Using GPAW with PBEsol, we computed the density of states near the Fermi level, degree of spin polarisation near the Fermi level and maximum atomic spin moment of 6 crystals of space group P4mm that contain arsenic. The table gives the values. The mean atomic mass was not a result of the calculations. It follows from the formula.

| crystal | mean atomic mass (u) | DOS within 0.2 eV of the Fermi level (states/eV per atom) | degree of spin polarisation (%) | max. spin moment of an atom (μB) |
|---|---|---|---|---|
| Fe4SbAs | 70.0 | 0.932 | 49 | 2.440 |
| Mn2Cu2SbAs | 72.3 | 0.363 | 3 | 3.203 |
| Fe2Cu2AsP | 57.4 | 0.723 | 6 | 0.979 |
| Mn2Au2SbAs | 116.7 | 0.518 | 10 | 3.461 |
| CoNiAs2O6 | 36.3 | 0.422 | 39 | 0.600 |
| Mn2Ag2SbAs | 87.0 | 0.372 | 5 | 3.522 |

- As a tendency, a higher density of states near the Fermi level went with a higher degree of spin polarisation near the Fermi level in this table.
- Fe2Cu2AsP and CoNiAs2O6 went against the tendency. The density of states near the Fermi level was higher for Fe2Cu2AsP (0.723 states/eV per atom) than for CoNiAs2O6 (0.422 states/eV per atom), while the degree of spin polarisation near the Fermi level of Fe2Cu2AsP (6 %) was lower than that of CoNiAs2O6 (39 %).
- Averaged over the 3 crystals that contain manganese, the degree of spin polarisation near the Fermi level was 6 %. For the remaining crystals the mean was 31 %.
- Fe4SbAs came out with the highest degree of spin polarisation near the Fermi level, 49 %, while Mn2Cu2SbAs had the lowest degree of spin polarisation near the Fermi level, 3 %.
- The degree of spin polarisation near the Fermi level rose steadily along Mn2Cu2SbAs 3 %, Mn2Ag2SbAs 5 %, Mn2Au2SbAs 10 %, a series in which one element was replaced by the next one down its group.